Computed lattice thermal conductivity at 300 K, shear modulus and bulk modulus for a set of crystals of space group P3m1

For 9 crystals of space group P3m1, the lattice thermal conductivity at 300 K, shear modulus and bulk modulus were calculated with r2SCAN. The program used was the unnamed code. The table below shows the results.

```
crystal,lattice thermal conductivity at 300 K (W/(m K)),shear modulus (GPa),bulk modulus (GPa)
Si5Sn,49,57,83
Mg2ZnCdO4,21,37,123
Al3GaIn2As6,21,38,68
Ga2InAs2P,19,41,69
Al3GaIn2Sb6,14,28,51
Ga2InSbAs2,11,34,59
ZnCdO2,6,25,120
ZnCd3Te2Se2,5,15,46
Cd2HgS3,2,16,60
```

Among these crystals, the lattice thermal conductivity at 300 K ranges from 2 W/(m K) for Cd2HgS3 to 49 W/(m K) for Si5Sn. Crystals with a higher lattice thermal conductivity at 300 K mostly have a higher shear modulus as well. This is a tendency, not a strict rule. Mg2ZnCdO4 and Ga2InAs2P do not follow this tendency. Mg2ZnCdO4 has the higher lattice thermal conductivity at 300 K (21 W/(m K) against 19 W/(m K)), but its shear modulus is lower (37 GPa against 41 GPa). Split the table in two groups. The 4 crystals that contain cadmium have a mean lattice thermal conductivity at 300 K of 8 W/(m K), and all others have a mean of 23 W/(m K).

Whether each of these crystals can be made is not something this kind of calculation can tell. Some of them exist only on paper.